For 7 crystals with the cubic perovskite structure, the lattice parameter a, density of states near the Fermi level and degree of spin polarisation near the Fermi level were calculated with LDA, using VASP, and are listed in the table.

```
crystal	a (Å)	DOS within 0.2 eV of the Fermi level (states/eV per atom)	degree of spin polarisation (%)
BaFeO3	3.865	0.243	28.76
BaVO3	3.866	0.322	9.38
CaMnO3	3.681	0.420	68.06
BiFeO3	3.766	0.554	67.66
BaMnO3	3.858	0.406	77.36
VAlO3	3.554	0.576	100.00
RuBiO3	3.897	0.810	23.82
```

As a rule, the lattice parameter a is smaller where the degree of spin polarisation near the Fermi level is higher, though the trend is not strict. For BaMnO3 and CaMnO3, the relation is reversed. The degree of spin polarisation near the Fermi level of BaMnO3 is higher (77.36 % against 68.06 %), but its lattice parameter a is larger (3.858 Å against 3.681 Å).